## Lattice parameter b, maximum atomic spin moment and volume per atom for a set of crystals of space group P2_12_12_1 that contain oxygen

This table gives the lattice parameter b, maximum atomic spin moment and volume per atom for 9 crystals of space group P2_12_12_1 that contain oxygen. The values come from calculations with PBE+U, done in VASP 6.6.1. Unlike the other columns, the mean atomic mass comes from the formula alone.

| crystal | b (Å) | max. spin moment of an atom (μB) | mean atomic mass (u) | volume per atom (Å³) |
|---|---|---|---|---|
| LiMnSiO4 | 6.018 | 3.9 | 22.0 | 10.4 |
| CaCrRhO4 | 6.238 | 2.2 | 37.0 | 13.2 |
| Na2MnNiO3 | 6.324 | 4.5 | 29.7 | 13.6 |
| Ni2Ag2O3 | 6.593 | 1.8 | 54.4 | 14.0 |
| RbNiBO3 | 7.002 | 1.8 | 33.8 | 14.3 |
| KFeBO3 | 7.028 | 3.7 | 25.6 | 14.5 |
| RbFeBO3 | 7.150 | 3.7 | 33.4 | 15.3 |
| CsFeBO3 | 7.294 | 3.7 | 41.3 | 16.2 |
| SrMnPbO4 | 7.302 | 3.0 | 59.1 | 16.3 |

The lattice parameter b ranges from 6.018 Å for LiMnSiO4 to 7.302 Å for SrMnPbO4. Every crystal holds the same place in the order by volume per atom as in the order by lattice parameter b. Consider KFeBO3 7.028 Å, RbFeBO3 7.150 Å, CsFeBO3 7.294 Å. Only one element changes, going down its group. The lattice parameter b grows each time. These results say nothing about whether each crystal can be made. Some have so far only been described on paper.